# Results for crystals of space group P4mm: minimum direct gaps

Listed below are 15 crystals of space group P4mm together with their minimum direct gaps, as calculated with HSE06@PBE using GPAW. The structures were taken from an earlier relaxation with rev-vdW-DF2. Unlike the other columns, the mean atomic mass is obtained from the formula rather than from the calculations.

| crystal | minimum direct gap (eV) | mean atomic mass (u) |
|---|---|---|
| LiPO2 | 2.80 | 17.48 |
| MgGe2Sn3O6 | 2.75 | 51.81 |
| ZnSn5O6 | 2.18 | 62.91 |
| SnPb3O4 | 2.69 | 100.54 |
| ZnGe2O3 | 2.28 | 43.11 |
| CaSnI2F2 | 3.00 | 75.10 |
| ZnGe2Sn3O6 | 2.68 | 55.23 |
| CdPbO2 | 3.01 | 87.90 |
| SrSnO2 | 1.78 | 59.58 |
| MgSn5O6 | 2.11 | 59.49 |
| CdSn3O4 | 1.81 | 66.57 |
| PtGeO2 | 1.91 | 74.93 |
| ZnGeO2 | 2.05 | 42.50 |
| LiAsO2 | 2.82 | 28.46 |
| LiSbO2 | 2.13 | 40.17 |

The minimum direct gap ranges from 1.78 eV for SrSnO2 to 3.01 eV for CdPbO2. No clear trend connects the minimum direct gap with the mean atomic mass among these crystals. Although the minimum direct gap of SnPb3O4 (2.69 eV) is close to that of ZnGe2Sn3O6 (2.68 eV), their mean atomic mass differs clearly: 100.54 u against 55.23 u. The calculations say nothing about whether these crystals can all be made. Some of them exist only on paper.